Calculated values of volume per atom, density and formation energy for 8 crystals of space group R3m follow. Method: PET-MAD-S 1.6, program: UPET. The mean atomic mass is not a calculated result. It follows from the formula.

\begin{tabular}{lrrrr}
\hline
crystal & mean atomic mass (u) & volume per atom (Å³) & density (g/cm³) & formation energy (eV/atom) \\
\hline
TiGe2N4 & 36 & 10.3 & 5.76 & -0.5308 \\
Al5As2P2N & 36 & 19.3 & 3.11 & -0.6144 \\
Zr3GeSnC3 & 63 & 17.6 & 5.90 & 0.0708 \\
GeSn4C3 & 73 & 18.6 & 6.51 & 0.7119 \\
AlGa2In2Sb5 & 100 & 31.5 & 5.30 & -0.2230 \\
GaIn3Sb3P & 101 & 30.9 & 5.44 & -0.2285 \\
Y2PdPtBi2 & 150 & 24.9 & 9.96 & -1.1255 \\
BiSb & 165 & 34.4 & 7.99 & -0.0170 \\
\hline
\end{tabular}

Of all entries, GeSn4C3 reaches the highest formation energy (0.7119 eV/atom), while Y2PdPtBi2 has the lowest (-1.1255 eV/atom). No clear relation between formation energy and density appears in this table.